For 8 elemental crystals, the density and volume per atom were calculated with r2SCAN using VASP. The results are collected in the following table.

| crystal | structure | density (g/cm³) | volume per atom (Å³) |
|---|---|---|---|
| Na | hcp | 1.0 | 37.6 |
| Bi | P4/mmm | 10.1 | 34.5 |
| Pb | R-3m | 10.4 | 33.1 |
| Sb | I4_1/amd | 7.0 | 29.1 |
| N | P6_3/mmc | 0.9 | 26.3 |
| Au | Cmme | 18.2 | 18.0 |
| W | I4_1/amd | 17.5 | 17.4 |
| B | Pm-3n | 3.0 | 6.1 |

Knowledge of the density of a crystal in this table gives little indication of its volume per atom. The density of a crystal follows from two quantities: the mean atomic mass and the volume per atom. Dividing the former, in u, by the latter, in Å³, and multiplying by 1.6605 yields g/cm³. The highest density in the table belongs to Au (18.2 g/cm³), whereas the lowest density is found for N (0.9 g/cm³).